For 8 crystals of four elements, the table reports mean nearest-neighbour distance and density as obtained from calculations with PBEsol. These calculations were carried out in VASP 6.6.1. Mean atomic masses are fixed by the composition. They do not depend on the calculations.

\begin{tabular}{lrrr}
\hline
crystal & mean nearest-neighbour distance (Å) & density (g/cm³) & mean atomic mass (u) \\
\hline
Na3Fe3GeO8 (P2/m) & 2.0145 & 4.49 & 29 \\
SrPt2BiP (I4mm) & 2.6492 & 11.01 & 144 \\
ZnGa2SnN4 (Pm) & 1.9603 & 6.36 & 47 \\
Ta2NbWO6 (Cm) & 2.0620 & 10.90 & 73 \\
Zr3HfNb2N6 (P3m1) & 2.2317 & 8.86 & 60 \\
W2MoTeO12 (P1) & 1.8368 & 6.09 & 49 \\
AlGa7Sb4As4 (P3m1) & 2.5088 & 5.26 & 81 \\
Ga3AsPN (P2\_1) & 2.1125 & 5.26 & 55 \\
\hline
\end{tabular}

Where the mean atomic mass is higher, the mean nearest-neighbour distance is usually larger as well. W2MoTeO12 runs against this tendency when compared with Na3Fe3GeO8. Its mean atomic mass is higher, with 49 u as opposed to 29 u. Its mean nearest-neighbour distance, however, is smaller, with 1.8368 Å as opposed to 2.0145 Å. At 2.6492 Å, the mean nearest-neighbour distance of SrPt2BiP is the largest in the set. At 1.8368 Å, that of W2MoTeO12 is the smallest.